We calculated the density of states near the Fermi level and work function of 6 films with (0001) faces with WC, running SIESTA 5.4.2, and the values are set out in the table below. Before these calculations, the structures had been relaxed with a different method, PBEsol.

```
crystal      crystal structure    film  DOS within 0.2 eV of the Fermi level (states/eV per atom)  work function (eV)
Co3Mo(0001)           P6_3/mmc   8.1 Å                                                       1.09                 4.9
Ge(0001)              P6_3/mmc   5.0 Å                                                       0.31                 4.2
GaCo3(0001)           P6_3/mmc   4.0 Å                                                       1.23                 4.7
NiPt2(0001)          CdI2 type  19.4 Å                                                       1.50                 5.5
Fe2O3(0001)               R-3c   6.6 Å                                                       0.72                 3.8
Fe3Sn(0001)           P6_3/mmc   4.3 Å                                                       1.17                 4.4
```

The highest density of states near the Fermi level in the table was that of NiPt2(0001), 1.50 states/eV per atom, and the lowest was that of Ge(0001), 0.31 states/eV per atom. The work function and the density of states near the Fermi level went largely together: a larger work function usually came with a higher density of states near the Fermi level. An exception was found in Co3Mo(0001) and GaCo3(0001). Although the work function was larger for Co3Mo(0001) (4.9 eV) than for GaCo3(0001) (4.7 eV), the density of states near the Fermi level of Co3Mo(0001) was lower: 1.09 states/eV per atom against 1.23 states/eV per atom.